For 10 crystals of space group P-6m2 that contain chlorine, the maximum zone-centre phonon frequency without LO shift and minimum optical phonon frequency were calculated with PET-OMat-S in UPET, and the results are collected in the following table.

```
crystal      max. phonon at Γ, no LO shift (cm⁻¹)  min. optical phonon at Γ (cm⁻¹)
Mg2PCl                                        322                            96.57
Hf2NCl                                        455                            75.27
KHfAsCl2                                      269                            67.47
Y2Mn2N3Cl3                                    568                            35.74
Mn2In2N3Cl3                                   510                            31.99
RbBa2PCl2                                     253                            29.38
Tl3BrCl2                                      149                            19.62
Sc2Mn2N3Cl3                                   567                           −32.01
Cd2AsCl                                       144                           −35.19
La2Mn2N3Cl3                                   557                          −131.99
```

The values of the maximum zone-centre phonon frequency without LO shift are scattered without apparent order when they are set against the minimum optical phonon frequency.

In the table, imaginary phonon frequencies are listed as negative values, and any such value indicates that the structure is not stable in the form considered.